**Computed density, formation energy and mean nearest-neighbour distance of crystals of three elements**

Gathered in the table are 11 crystals of three elements, together with their density, formation energy and mean nearest-neighbour distance as calculated with VASP using PBEsol.

| crystal | structure | density (g/cm³) | formation energy (eV/atom) | mean nearest-neighbour distance (Å) |
|---|---|---|---|---|
| Al2PtIr | Heusler | 13.18 | -0.88 | 2.6231 |
| Al4CuRu | C2/m | 5.45 | -0.36 | 2.5871 |
| YAlSe3 | R-3c | 5.26 | -1.19 | 2.5718 |
| ZnAlPd4 | Pmn2_1 | 10.18 | -0.65 | 2.5495 |
| CdAgN | P6_3/mmc | 8.51 | 0.87 | 2.4288 |
| Ga6As5P | P3m1 | 5.13 | -0.31 | 2.4241 |
| CrCuSe2 | R3m | 6.17 | -0.33 | 2.3847 |
| RuMoN2 | P6_3/mmc | 9.61 | -0.12 | 2.1289 |
| Sr3Pt2O7 | C2/m | 7.89 | -1.75 | 2.1158 |
| ThWB4 | Cmmm | 11.39 | -0.59 | 2.0523 |
| NbBiO4 | I4_1/amd | 6.51 | -2.11 | 1.9323 |

No consistent connection between the mean nearest-neighbour distance and the formation energy emerges from these data. The highest formation energy in the set belongs to CdAgN (0.87 eV/atom), and the lowest to NbBiO4 (-2.11 eV/atom). Although the mean nearest-neighbour distances of RuMoN2 (2.1289 Å) and Sr3Pt2O7 (2.1158 Å) are almost equal, their formation energies differ markedly, at -0.12 eV/atom and -1.75 eV/atom.